**Calculated density of states near the Fermi level, substitution energy and distance to the site's neighbours for point defects in crystals that contain copper**

We calculated the density of states near the Fermi level, substitution energy and distance to the site's neighbours for 10 point defects in crystals that contain copper, using PBEsol in VASP 6.6.1, and collected the results in the table that follows.

```
crystal    crystal structure                                                               defect  DOS within 0.4 eV of the Fermi level (states/eV per atom)  substitution energy (eV)  mean distance to neighbours (Å)
GaCuSn2O6                 R3                                           Pb-doped, cell of 40 atoms                                                       0.60                       2.5                             2.40
ZrCuSiAs              P4/nmm                                           Hf-doped, cell of 32 atoms                                                       0.19                       0.3                             2.76
NiCuAgSn               F-43m                                           Sb-doped, cell of 32 atoms                                                       0.40                       0.3                             2.66
Al3Cu2                I4/mmm                                           Si-doped, cell of 25 atoms                                                       0.32                       0.3                             2.76
Ni3Cu3Sn2               Pmm2                                           Pt-doped, cell of 32 atoms                                                       0.53                      -0.6                             2.70
MgAl2Cu                 Cmcm                                           Au-doped, cell of 32 atoms                                                       0.27                      -0.8                             2.67
Al5CuW2               P4/mmm                                           In-doped, cell of 32 atoms                                                       0.17                       1.3                             2.80
AlCu                  P4/mmm  Ag-doped, +1.5% biaxial strain in the (001) plane, cell of 32 atoms                                                       0.31                       0.5                             2.80
Al4CuRu                 R-3m                                           Cd-doped, cell of 24 atoms                                                       0.40                       0.9                             2.61
Co2CuS4               spinel                                           Ga-doped, cell of 28 atoms                                                       0.34                      -0.6                             2.29
```

The 5 crystals that contain aluminium have a mean distance to the site's neighbours of 2.73 Å, while the others average 2.56 Å. Looking across the table, a higher density of states near the Fermi level tends to come with a smaller distance to the site's neighbours. Compare Pt-doped Ni3Cu3Sn2 with Ga-doped Co2CuS4. The density of states near the Fermi level is higher for Pt-doped Ni3Cu3Sn2 (0.53 states/eV per atom against 0.34 states/eV per atom), but the distance to the site's neighbours of Pt-doped Ni3Cu3Sn2 is larger (2.70 Å against 2.29 Å). We see the same kind of exception again with Si-doped Al3Cu2 and Au-doped MgAl2Cu. Here Si-doped Al3Cu2 has the higher density of states near the Fermi level, 0.32 states/eV per atom against 0.27 states/eV per atom for Au-doped MgAl2Cu, so you might expect its distance to the site's neighbours to follow, but the distance to the site's neighbours of Si-doped Al3Cu2 is larger, at 2.76 Å compared with 2.67 Å. All the defects are neutral, with energies taken for atoms exchanged with the pure elements.